# Films with (110) faces, calculated density of states near the Fermi level and work function

Calculated density of states near the Fermi level and work function for 17 films with (110) faces. Method LDA, program GPAW 26.7.0. Before the runs, all structures had been relaxed with PBE.

```
crystal          crystal structure                    film  DOS within 0.2 eV of the Fermi level (states/eV per atom)  work function (eV)
HfTiSi2Ge2(110)               F222                   8.7 Å                                                        0.5               4.255
Co(110)                        fcc                   6.2 Å                                                        1.3               3.878
Ta(110)                        bcc                  11.7 Å                                                        1.4               4.949
HfN(110)                 rock salt                  19.3 Å                                                        0.4               3.889
Sn(110)                   I4_1/amd                   6.3 Å                                                        1.0               4.315
TaW(110)                 CsCl type                   9.2 Å                                                        0.8               4.977
FeCo(110)                        –  8 Å, Fe at the surface                                                        0.8               4.434
Ir(110)                        fcc                   5.5 Å                                                        1.8               5.372
Al2CoRu(110)               Heusler                   4.1 Å                                                        1.6               4.997
AlCo(110)                CsCl type                  18.1 Å                                                        0.5               5.103
CdTe(110)                rock salt                   8.6 Å                                                        0.2               5.126
YSc2Cu3(110)                     –  7 Å, Sc at the surface                                                        1.1               3.703
CuSnP2(110)                  I-42d                   7.9 Å                                                        0.5               5.188
CuAu(110)                   P4/mmm                   4.0 Å                                                        0.3               5.397
YCu(110)                         –   7 Å, Y at the surface                                                        0.9               3.435
Al3Rh(110)                  P4/mmm                   6.1 Å                                                        0.7               4.672
Au2PbP2(110)                  Cmcm                   9.5 Å                                                        0.3               4.700
```

Of all entries, Ir(110) has the highest density of states near the Fermi level and CdTe(110) the lowest (1.8 states/eV per atom and 0.2 states/eV per atom). Checked work function against density of states near the Fermi level: no clear connection in these data.